**The maximum gap near the Fermi level, change in volume per atom and distance to the site's neighbours of phosphorus-doped crystals that contain sulfur**

This table contains 10 phosphorus-doped crystals that contain sulfur together with their maximum gap near the Fermi level, change in volume per atom and distance to the site's neighbours. None of the values were taken from elsewhere, since I calculated all of them with PBEsol in VASP.

| crystal | crystal structure | defect | max. gap near the Fermi level (eV) | change in volume (%) | mean distance to neighbours (Å) |
|---|---|---|---|---|---|
| CdSO4 | Pmn2_1 | P-doped, cell of 24 atoms | 1.00 | 7.1 | 2.11 |
| TiSn3Se2S6 | Cm | P-doped, cell of 24 atoms | 0.27 | 2.4 | 2.52 |
| Mg3SeS2 | P3m1 | P-doped, cell of 24 atoms | 2.19 | 1.0 | 2.53 |
| KPt2S3 | R-3m | P-doped, cell of 24 atoms | 0.37 | 0.6 | 2.29 |
| PtS | P4_2/mmc | P-doped, −1% biaxial strain in the (001) plane, cell of 32 atoms | 0.50 | 0.4 | 2.29 |
| ZnS | R3m | P-doped, cell of 30 atoms | 1.81 | 0.4 | 2.30 |
| BaS | rock salt | P-doped, cell of 32 atoms | 1.31 | 0.4 | 3.22 |
| Zn5CdSe3S3 | P3m1 | P-doped, cell of 36 atoms | 0.90 | −0.1 | 2.30 |
| Zn3Cd3SeS5 | P3m1 | P-doped, cell of 36 atoms | 0.89 | −0.1 | 2.46 |
| Zn2SeS | P-4m2 | P-doped, −0.8% biaxial strain in the (001) plane, cell of 32 atoms | 1.49 | −0.6 | 2.29 |

I could not find any clear relation between the distance to the site's neighbours and the maximum gap near the Fermi level in this table. At the top of the range for maximum gap near the Fermi level is P-doped Mg3SeS2 with 2.19 eV, and at the bottom is P-doped TiSn3Se2S6 with 0.27 eV. Although the distance to the site's neighbours of P-doped TiSn3Se2S6 (2.52 Å) hardly differs from that of P-doped Mg3SeS2 (2.53 Å), the maximum gap near the Fermi level is 0.27 eV in one case and 2.19 eV in the other.